**Calculated longitudinal speed of sound and elastic constant C11 of crystals that contain nickel**

The following table gives longitudinal speed of sound and elastic constant C11 for 18 crystals that contain nickel. Each value is a calculated one. The method is PET-OMat-S, and the program is UPET.

```
crystal          structure  longitudinal speed of sound (km/s)  C11 (GPa)
NiIrRu                P3m1                                5.57        506
NiCuRu4              P-3m1                                5.84        428
Ni7RuSi4             P-3m1                                6.22        340
Ni5Ru3Si2Ge2          P3m1                                5.53        329
NiMo2               I4/mmm                                5.39        289
ZnBe6Ni               R-3m                                7.10        281
ThAl8Ni4            I4/mmm                                6.21        261
Ni2Ir2SiGe            P4mm                                4.90        259
Nb3Co2NiSi3           P3m1                                6.13        256
Mn2Ni5Pt            P4/mmm                                5.27        242
Co7Ni                Fm-3m                                5.77        242
Ni3Ag4Rh               R3m                                4.44        224
Al2CoNi2Pt            P4mm                                5.04        213
Ni2AsP               P-6m2                                5.58        209
NiMoSi        half-Heusler                                5.20        189
Zn3Ni           Cu3Au type                                4.40        127
NiCu5Sn6               R-3                                3.94        117
In4NiAg             P4/mmm                                3.36         90
```

The elastic constant C11 tends to follow the longitudinal speed of sound. When the longitudinal speed of sound is higher, the elastic constant C11 is mostly higher. An exception is Ni2AsP. Its longitudinal speed of sound of 5.58 km/s is higher than the 4.90 km/s of Ni2Ir2SiGe. Its elastic constant C11 of 209 GPa is lower than the 259 GPa of Ni2Ir2SiGe.